Crystals of space group P4mm: product of resistivity and mean free path and formation energy

This table holds calculated product of resistivity and mean free path and formation energy for 11 crystals of space group P4mm. The method is PBEsol, and the program is VASP.

\begin{tabular}{lrr}
\hline
crystal & resistivity × mean free path (×10⁻¹⁶ Ω m²) & formation energy (eV/atom) \\
\hline
TiCoNiCu & 21.3 & -0.14 \\
NiPtSi2 & 16.6 & -0.57 \\
HfTaV2Ge2 & 16.6 & -0.56 \\
TiAlPtRu & 16.0 & -0.88 \\
TaAl3Ag2 & 12.4 & -0.03 \\
IrRuGePb & 12.0 & 0.16 \\
Ti2CuRh & 11.7 & -0.36 \\
TiAlCuRh & 10.6 & -0.56 \\
TiAlRhIr & 10.3 & -0.91 \\
TiAlNiRh & 9.6 & -0.73 \\
MnCoPdPt & 8.8 & -0.06 \\
\hline
\end{tabular}

The product of resistivity and mean free path ranges from 8.8 ×10⁻¹⁶ Ω m² for MnCoPdPt up to 21.3 ×10⁻¹⁶ Ω m² for TiCoNiCu. Between the formation energy and the product of resistivity and mean free path there is no clear pattern here. NiPtSi2 (formation energy -0.57 eV/atom) and TiAlCuRh (formation energy -0.56 eV/atom) are nearly level in formation energy. In product of resistivity and mean free path they differ clearly, 16.6 ×10⁻¹⁶ Ω m² against 10.6 ×10⁻¹⁶ Ω m². The 4 crystals that contain rhodium have a mean product of resistivity and mean free path of 10.6 ×10⁻¹⁶ Ω m². The others average 14.8 ×10⁻¹⁶ Ω m².

Some of these crystals exist only on paper, and calculations like these do not tell whether all of them can be made.